Crystals of space group P-31m: calculated band gap and formation energy

In this example we consider 13 crystals of space group P-31m. For each of them the band gap and formation energy were calculated at the PBEsol level using Quantum ESPRESSO, and the results are collected in the following table.

| crystal | band gap (eV) | formation energy (eV/atom) |
|---|---|---|
| CdP2O6 | 4.09 | −1.951 |
| Zr4Al2CO | 0.00 | −1.152 |
| Nb6CN2 | 0.00 | −0.938 |
| SrSb2O6 | 2.91 | −1.946 |
| Li6Ta2NbO6 | 0.00 | −1.729 |
| Sc2GaIn3Cu6O12 | 0.67 | −1.606 |
| BaSb2O6 | 3.00 | −1.936 |
| ScGa2In3Cu6O12 | 0.61 | −1.416 |
| AlGaCu2O4 | 1.46 | −1.745 |
| Zr4Al2CN | 0.00 | −0.988 |
| CaSb2O6 | 2.81 | −1.935 |
| LiInPb2O6 | 0.00 | −1.121 |
| Zr10Al7 | 0.00 | −0.361 |

In the series CaSb2O6 2.81 eV, SrSb2O6 2.91 eV, BaSb2O6 3.00 eV, a single element is replaced by the next one down its group, and each replacement raises the band gap. The table suggests an inverse connection between band gap and formation energy. Crystals with a larger band gap usually show a lower formation energy. Not every crystal fits this picture. For ScGa2In3Cu6O12 the band gap is 0.61 eV, which is larger than the 0.00 eV of Li6Ta2NbO6, but for Li6Ta2NbO6 the formation energy is −1.729 eV/atom, and that of ScGa2In3Cu6O12, −1.416 eV/atom, is higher. If we separate the 3 crystals that contain antimony from the rest, we find an average band gap of 2.91 eV for this group and 0.68 eV for the remaining crystals.